For 10 crystals that contain oxygen, the band gaps were calculated in GPAW with r2SCAN. The results are tabulated here. The column of mean atomic mass comes from the chemical formula alone.

<table>
<tr><th>crystal</th><th>structure</th><th>mean atomic mass (u)</th><th>band gap (eV)</th></tr>
<tr><td>Al2SiO5</td><td>Pnnm</td><td>20.26</td><td>5.72</td></tr>
<tr><td>FeHO2</td><td>Cmcm</td><td>22.21</td><td>0.67</td></tr>
<tr><td>NbVO5</td><td>P2/m</td><td>31.98</td><td>1.44</td></tr>
<tr><td>YTiO3</td><td>cubic perovskite</td><td>36.95</td><td>0.00</td></tr>
<tr><td>Zr2HfSiO8</td><td>C2/m</td><td>43.08</td><td>3.08</td></tr>
<tr><td>Y7InO12</td><td>Pm</td><td>46.46</td><td>3.52</td></tr>
<tr><td>BaSr2Nb3O9</td><td>P4/mmm</td><td>49.02</td><td>0.00</td></tr>
<tr><td>BaSrHfSnO6</td><td>F-43m</td><td>61.81</td><td>4.88</td></tr>
<tr><td>BaSr2Hf4PbO12</td><td>I4/mmm</td><td>71.29</td><td>4.07</td></tr>
<tr><td>VAu3O4</td><td>I-42m</td><td>88.23</td><td>0.00</td></tr>
</table>

Of the listed crystals, 3 contain hafnium. Their mean band gap is 4.01 eV, against 1.62 eV for the remainder. No trend links the mean atomic mass to the band gap among the listed crystals.